## Crystals of space group P-6m2: density and mean nearest-neighbour distance

Using UPET 0.3.1 and PET-OMat-S, the density and mean nearest-neighbour distance were calculated for 13 crystals of space group P-6m2. The results are tabulated below. Of the quantities listed, the mean atomic mass is the one determined by the formula and not by the calculations.

```
crystal     density (g/cm³)  mean nearest-neighbour distance (Å)  mean atomic mass (u)
MgCdTe2                 5.8                               3.0232                  98.0
InAgSn2                 7.1                               2.9117                 115.0
Al3Ag                   4.7                               2.8099                  47.2
RhIr3                  19.5                               2.7216                 169.9
MnZn3                   7.3                               2.6734                  62.8
In2NiCu2Au             10.3                               2.6005                 102.1
FeCo2Pt                12.2                               2.5104                  92.2
Ni3Si2                  6.4                               2.3041                  46.4
Sc3GaN4                 4.1                               2.1187                  32.6
TiMoC2                  5.8                               2.0720                  42.0
InAlN2                  5.5                               2.0684                  42.5
MnBC                    5.2                               1.8894                  25.9
SnSiO4                  2.6                               1.6945                  35.1
```

- The mean nearest-neighbour distances and mean atomic masses broadly follow each other: where the mean nearest-neighbour distance is larger, the mean atomic mass is mostly higher too.
- One departure concerns MgCdTe2 and RhIr3. The mean nearest-neighbour distance is 3.0232 Å for MgCdTe2 and 2.7216 Å for RhIr3, while the mean atomic mass is 98.0 u and 169.9 u respectively, so the mean atomic mass of MgCdTe2 is lower despite the larger mean nearest-neighbour distance.
- Among the crystals listed, MgCdTe2 has the largest mean nearest-neighbour distance, at 3.0232 Å, while SnSiO4 has the smallest, at 1.6945 Å.
- For RhIr3 the mean nearest-neighbour distance is 2.7216 Å and the mean atomic mass 169.9 u. For MnZn3 the values are 2.6734 Å and 62.8 u, so only the mean atomic mass differs appreciably.